Data on crystals that contain niobium: density, effective electron mass and mean nearest-neighbour distance

This table collects calculated density, effective electron mass and mean nearest-neighbour distance for 6 crystals that contain niobium, obtained with revPBE as implemented in SIESTA 5.4.2. Unlike the other columns, the mean atomic mass follows from the formula alone and was not calculated.

```
crystal     structure  density (g/cm³)  electron mass (mₑ)  mean nearest-neighbour distance (Å)  mean atomic mass (u)
NaLiTaNbO6         R3             5.52                1.28                               1.9852                 39.98
KNaTaNbO6        Pmmm             5.50                0.41                               2.1762                 43.19
Na2TaNbO6          R3             5.49                0.74                               2.0391                 41.58
Nb3N5            Cmcm             5.49                0.39                               2.0022                 43.59
Li2NbBiO6          R3             5.71                1.03                               2.0146                 41.18
NbTl3Se4        I-43m             6.21                1.28                               2.7752                127.74
```

Among these crystals, the largest mean nearest-neighbour distance belongs to NbTl3Se4, at 2.7752 Å, and the smallest to NaLiTaNbO6, at 1.9852 Å. In general, a higher mean atomic mass goes with a larger mean nearest-neighbour distance in this table, though not in every case. Compared with Na2TaNbO6, Nb3N5 has the higher mean atomic mass (43.59 u against 41.58 u), but its mean nearest-neighbour distance, 2.0022 Å, is smaller than the 2.0391 Å of Na2TaNbO6. Not all of these crystals need to be makeable, and calculations of this kind do not settle the question. Some exist only on paper.